## Comparison of work function and mean nearest-neighbour distance across films that contain arsenic

This page collects the work function and mean nearest-neighbour distance of 6 films that contain arsenic, as calculated with r2SCAN in the unnamed code.

| crystal | crystal structure | film | work function (eV) | mean nearest-neighbour distance (Å) |
|---|---|---|---|---|
| Ba4Sr8As6O3(100) | – | 7 Å, Ba at the surface | 2.6 | 2.7494 |
| Sc2Ta2GaAs(110) | F222 | 6.8 Å | 3.5 | 2.7012 |
| LaRu2As2(100) | I4/mmm | 6.3 Å | 4.1 | 2.5517 |
| AuSnAs(100) | C2 | 10.0 Å | 5.0 | 2.5467 |
| NiAs(11-20) | NiAs type | 9.1 Å | 5.0 | 2.3339 |
| W3AsC2(11-20) | – | 9 Å, As at the surface | 5.0 | 2.1196 |

Broadly speaking, crystals whose work function is larger mostly have a smaller mean nearest-neighbour distance.